Table of lattice parameter c and maximum zone-centre phonon frequency without LO shift: crystals of space group I4/mmm that contain cadmium

I ran PBE calculations in the unnamed plane-wave code for 6 crystals of space group I4/mmm that contain cadmium and collected their lattice parameter c and maximum zone-centre phonon frequency without LO shift in the table below. Mean atomic mass is taken from the formula and is not an output of the runs.

| crystal | c (Å) | mean atomic mass (u) | max. phonon at Γ, no LO shift (cm⁻¹) |
|---|---|---|---|
| Hf2Cd | 13.7402 | 156 | 142.06 |
| Ti2Cd | 13.5257 | 69 | 268.32 |
| CdPb2Cl6 | 17.1439 | 82 | 234.30 |
| Zr2Cd | 14.0688 | 98 | 175.68 |
| CdHg2 | 15.8584 | 171 | 59.89 |
| CdPb2F6 | 14.1190 | 71 | 368.70 |

Of all entries, CdPb2F6 comes out with the highest maximum zone-centre phonon frequency without LO shift (368.70 cm⁻¹). The lowest maximum zone-centre phonon frequency without LO shift is that of CdHg2, at 59.89 cm⁻¹. As a rule in this table, a higher mean atomic mass goes together with a lower maximum zone-centre phonon frequency without LO shift. CdPb2F6 and Ti2Cd go against this. CdPb2F6 has the higher mean atomic mass of the two, 71 u compared with 69 u, but its maximum zone-centre phonon frequency without LO shift, 368.70 cm⁻¹, is higher than the 268.32 cm⁻¹ of Ti2Cd. In the series Ti2Cd 268.32 cm⁻¹, Zr2Cd 175.68 cm⁻¹, Hf2Cd 142.06 cm⁻¹, where one element is replaced by the next one down its group, the maximum zone-centre phonon frequency without LO shift decreases each time.